**Crystals that contain indium: elastic constant C44 and elastic constant C13**

13 crystals that contain indium, elastic constant C44 and elastic constant C13. All values calculated with PBEsol+D3(BJ) in SIESTA 5.4.2.

```json
[
  {"crystal": "In2O3", "structure": "R-3c", "C44 (GPa)": 58.90, "C13 (GPa)": 108},
  {"crystal": "InAlN2", "structure": "P3m1", "C44 (GPa)": 58.79, "C13 (GPa)": 98},
  {"crystal": "In2AsP", "structure": "P-4m2", "C44 (GPa)": 38.81, "C13 (GPa)": 51},
  {"crystal": "AlIn5P6", "structure": "P3m1", "C44 (GPa)": 26.91, "C13 (GPa)": 41},
  {"crystal": "InP", "structure": "wurtzite", "C44 (GPa)": 25.99, "C13 (GPa)": 39},
  {"crystal": "AlInAs2", "structure": "P3m1", "C44 (GPa)": 25.28, "C13 (GPa)": 37},
  {"crystal": "InAs", "structure": "wurtzite", "C44 (GPa)": 21.06, "C13 (GPa)": 35},
  {"crystal": "InSe", "structure": "P-6m2", "C44 (GPa)": 17.07, "C13 (GPa)": 25},
  {"crystal": "GaInTe2", "structure": "R3m", "C44 (GPa)": 20.82, "C13 (GPa)": 24},
  {"crystal": "In2SeS", "structure": "R3m", "C44 (GPa)": 14.38, "C13 (GPa)": 20},
  {"crystal": "InSe", "structure": "R3m", "C44 (GPa)": 14.12, "C13 (GPa)": 20},
  {"crystal": "GaInS2", "structure": "R3m", "C44 (GPa)": 18.88, "C13 (GPa)": 19},
  {"crystal": "GaInSe2", "structure": "R3m", "C44 (GPa)": 16.35, "C13 (GPa)": 18}
]
```

As a tendency, elastic constant C13 is higher in crystals whose elastic constant C44 is higher. Against the tendency: elastic constant C44 16.35 GPa for GaInSe2 and 14.12 GPa for InSe (R3m), elastic constant C13 18 GPa and 20 GPa. The elastic constant C13 of GaInSe2 is thus lower despite its higher elastic constant C44.